# Arsenic-doped crystals: computed maximum atomic spin moment, change in volume per atom and gap between filled and empty levels

The table below lists maximum atomic spin moment, change in volume per atom and gap between filled and empty levels for 15 arsenic-doped crystals, all calculated with PBEsol in VASP.

| crystal | crystal structure | defect | max. spin moment of an atom (μB) | change in volume (%) | gap between filled and empty levels (eV) |
|---|---|---|---|---|---|
| Ba2HfTiO6 | P4mm | As-doped, cell of 30 atoms | 0.334 | 7.791 | 0.2 |
| MgO | rock salt | As-doped, cell of 32 atoms | 0.316 | 8.468 | 0.0 |
| Si3SnO8 | Cmmm | As-doped, cell of 48 atoms | 0.430 | 5.221 | 0.6 |
| ZnO | wurtzite | As-doped, cell of 36 atoms | 0.255 | 3.833 | 0.0 |
| Al2Fe3Si3 | P-1 | As-doped, cell of 32 atoms | 0.233 | 0.986 | 0.0 |
| Mg4Te3Se | P-4m2 | As-doped, cell of 32 atoms | 0.287 | 0.186 | 0.3 |
| Ta2O5 | Pbam | As-doped, cell of 28 atoms | 0.372 | 3.674 | 0.8 |
| Ga2TeSO | Imm2 | As-doped, cell of 30 atoms | 0.343 | -1.018 | 0.3 |
| NaInSe2 | R-3m | As-doped, cell of 28 atoms | 0.163 | 0.268 | 0.0 |
| BaS | rock salt | As-doped, cell of 32 atoms | 0.299 | 0.808 | 0.0 |
| BaPbS2 | R-3m | As-doped, cell of 28 atoms | 0.188 | 0.402 | 0.0 |
| NaInS2 | R-3m | As-doped, cell of 28 atoms | 0.212 | 1.462 | 0.0 |
| SiO2 | C2 | As-doped, cell of 24 atoms | 0.391 | 0.235 | 1.0 |
| In2PO5 | P-1 | As-doped, cell of 32 atoms | 0.294 | 6.117 | 0.1 |
| Li3NbS4 | P-43m | As-doped, cell of 32 atoms | 0.290 | 0.846 | 0.0 |

As-doped Si3SnO8 comes out on top for maximum atomic spin moment with 0.430 μB, while As-doped NaInSe2 sits at the bottom with 0.163 μB. Sorting by gap between filled and empty levels mostly sorts by maximum atomic spin moment as well: crystals with a larger gap between filled and empty levels generally show a larger maximum atomic spin moment. As-doped Mg4Te3Se goes against this: its gap between filled and empty levels is larger than that of As-doped MgO (0.3 eV against 0.0 eV), yet its maximum atomic spin moment is smaller (0.287 μB against 0.316 μB). If we split the table, the 8 crystals that contain oxygen come to 0.342 μB on average for maximum atomic spin moment, and the remaining ones to 0.239 μB.